Here are 8 point defects in crystals that contain oxygen, with their substitution energy, maximum gap near the Fermi level and distance to the site's neighbours as calculated with PBEsol using CP2K 2026.2.

```
crystal,crystal structure,defect,substitution energy (eV),max. gap near the Fermi level (eV),mean distance to neighbours (Å)
SrBi2O6,P-31m,"S-doped, cell of 27 atoms",1.76,0.40,2.5644
Ba3ZnN2O,P4/mmm,"P-doped, cell of 28 atoms",-0.18,0.73,2.1231
Bi2SeO2,I4/mmm,"Ta-doped, cell of 25 atoms",-1.90,0.82,1.9317
CaLi2SiO4,I-42m,"Ge-doped, cell of 32 atoms",3.74,4.77,1.7782
TiO2,P2_1/c,"Hf-doped, cell of 24 atoms",-1.57,2.32,2.0880
CaMoO4,I4_1/a,"W-doped, cell of 48 atoms",-1.12,3.31,1.7887
Ba2SiO4,Pnma,"Sn-doped, cell of 28 atoms",6.22,3.38,1.9636
BaGeB2O6,R-3,"S-doped, cell of 40 atoms",3.73,3.18,1.8300
```

As a rule, the distance to the site's neighbours falls as the maximum gap near the Fermi level rises in this table. The tendency has exceptions, among them Sn-doped Ba2SiO4 and S-doped BaGeB2O6. Although the maximum gap near the Fermi level of Sn-doped Ba2SiO4 is larger, at 3.38 eV against 3.18 eV, its distance to the site's neighbours is larger: 1.9636 Å against 1.8300 Å. S-doped SrBi2O6 tops the list for distance to the site's neighbours with 2.5644 Å, while Ge-doped CaLi2SiO4 comes last with 1.7782 Å.

In these figures, the defects carry no charge, and atoms are exchanged with the pure elements.